The table below covers 10 crystals that contain hafnium. Its columns give the densities of states near the Fermi level. None of these values was measured. They come from LDA calculations in GPAW 26.7.0. We did not relax the structures with the same method. That step was done with r2SCAN+D3(BJ). Unlike the other columns, the mean atomic mass depends only on the formula.

```
crystal     structure  mean atomic mass (u)  DOS within 0.2 eV of the Fermi level (states/eV per atom)
HfTiSe2S2        P2/m                 74.74                                                      0.151
HfTi2Se6        P-31m                 83.12                                                      0.289
HfSnSe2S2        P2/m                 86.54                                                      0.215
HfTiSe4         P-3m1                 90.37                                                      0.214
HfSnSe4          P2/m                102.18                                                      0.284
HfTiTe2Se2         Pm                106.58                                                      0.323
HfTiTe6            Pm                123.99                                                      0.330
HfWTe2Se2       P-6m2                129.25                                                      0.346
Hf2TiTe6        P-3m1                130.05                                                      0.398
HfTaSnTe6        P3m1                138.19                                                      0.540
```

The density of states near the Fermi level spans a range from 0.151 states/eV per atom for HfTiSe2S2 to 0.540 states/eV per atom for HfTaSnTe6. Crystals with a higher density of states near the Fermi level tend to have a higher mean atomic mass as well. Take HfTi2Se6 and HfTiSe4. The density of states near the Fermi level of HfTi2Se6 is higher, 0.289 states/eV per atom against 0.214 states/eV per atom. But its mean atomic mass is lower, 83.12 u against 90.37 u. The 7 crystals that contain selenium have a mean density of states near the Fermi level of 0.260 states/eV per atom. For the others the mean is 0.423 states/eV per atom.